Each of the 17 crystals that contain niobium in the table has its Poisson's ratio, density of states near the Fermi level and elastic constant C44 listed, as calculated with r2SCAN in the unnamed plane-wave code.

| crystal | structure | Poisson's ratio | DOS within 0.2 eV of the Fermi level (states/eV per atom) | C44 (GPa) |
|---|---|---|---|---|
| TiNbB4 | P6/mmm | 0.1547 | 0.235 | 255.09 |
| TaNb2C3 | P-3m1 | 0.2203 | 0.326 | 250.00 |
| NbMo3N4 | P-6m2 | 0.2360 | 0.331 | 242.82 |
| ZrNbC2 | P-3m1 | 0.2030 | 0.316 | 213.41 |
| NbMoSiC | P-6m2 | 0.2879 | 0.392 | 198.83 |
| Zr2NbCN2 | P3m1 | 0.2347 | 0.305 | 195.02 |
| Ta3NbC4 | I4/mmm | 0.2178 | 0.318 | 190.84 |
| HfNb3N4 | P-6m2 | 0.2427 | 0.191 | 171.34 |
| TiNb2N3 | P-6m2 | 0.2363 | 0.378 | 157.59 |
| NbAl5Ir2 | I4/mmm | 0.2325 | 0.105 | 108.56 |
| TaNbGe | P3m1 | 0.3963 | 0.439 | 78.59 |
| Nb2RuMo | P4/mmm | 0.3180 | 0.405 | 78.11 |
| Nb3Sb | Pm-3n | 0.2942 | 0.543 | 73.56 |
| Ta3Nb | P4/mmm | 0.3640 | 1.350 | 60.22 |
| NbSi3N4 | Pm-3m | 0.3347 | 0.414 | 58.72 |
| CaNbO3 | cubic perovskite | 0.3385 | 0.239 | 41.17 |
| TaNb6 | I4/mmm | 0.4180 | 1.473 | 18.07 |

- Of all entries, TiNbB4 has the highest elastic constant C44 (255.09 GPa) and TaNb6 the lowest elastic constant C44 (18.07 GPa).
- There is a tendency for the elastic constant C44 to be lower in crystals whose Poisson's ratio is higher.
- An exception appears with NbMoSiC (Poisson's ratio 0.2879, elastic constant C44 198.83 GPa) and NbAl5Ir2 (Poisson's ratio 0.2325, elastic constant C44 108.56 GPa): the crystal with the higher Poisson's ratio, NbMoSiC, has the higher elastic constant C44.